Calculated effective electron mass, formation energy, band gap and volume per atom in crystals of space group I4/m

Calculated effective electron mass, formation energy, band gap and volume per atom are given here for 14 crystals of space group I4/m. The method is PBE, and the program is the unnamed code.

| crystal | electron mass (mₑ) | formation energy (eV/atom) | band gap (eV) | volume per atom (Å³) |
|---|---|---|---|---|
| PbTiO3 | 1.11 | -2.3121 | 2.4 | 15.287 |
| Sr2TaSbO6 | 0.52 | -2.4885 | 1.9 | 14.715 |
| Ca2TaBiO6 | 0.66 | -2.4344 | 2.5 | 14.430 |
| Sr2ZrHfO6 | 0.68 | -3.3014 | 3.9 | 14.080 |
| MoTeO6 | 0.32 | -1.2678 | 0.6 | 13.434 |
| Ca2ZrHfO6 | 0.86 | -3.2537 | 3.9 | 13.340 |
| Ca2ZrSnO6 | 0.54 | -2.7050 | 4.0 | 13.205 |
| MgCd2WO6 | 0.32 | -1.7793 | 1.8 | 11.925 |
| Ca2ScVO6 | 1.00 | -2.9287 | 1.6 | 11.699 |
| Mg2ZrTiO6 | 0.36 | -2.7167 | 2.6 | 11.640 |
| MgZn2WO6 | 0.31 | -1.7171 | 1.6 | 11.243 |
| Zr4HfO10 | 0.86 | -3.3542 | 3.4 | 11.134 |
| Mg4CdO5 | 0.29 | -2.2885 | 2.3 | 10.526 |
| Mg4ZnO5 | 0.32 | -2.4057 | 3.1 | 9.729 |

The band gap ranges from 0.6 eV for MoTeO6 to 4.0 eV for Ca2ZrSnO6. Crystals with a larger band gap mostly have a lower formation energy. The rule has exceptions. Compare Mg4ZnO5 with Ca2ScVO6. The band gap of Mg4ZnO5 is larger: 3.1 eV against 1.6 eV. The formation energy of Mg4ZnO5 is higher: -2.4057 eV/atom against -2.9287 eV/atom. Another departure from the tendency involves Ca2ZrSnO6 and Zr4HfO10. Of the two, Ca2ZrSnO6 has the larger band gap (4.0 eV versus 3.4 eV). Its formation energy is higher, however, with -2.7050 eV/atom versus -3.3542 eV/atom for Zr4HfO10. The mean band gap is 3.6 eV for crystals that contain zirconium. There are 5 of them. The remaining crystals average 2.0 eV. Measured volumes are usually a little smaller than those from PBE. Densities from PBE are thus slightly low.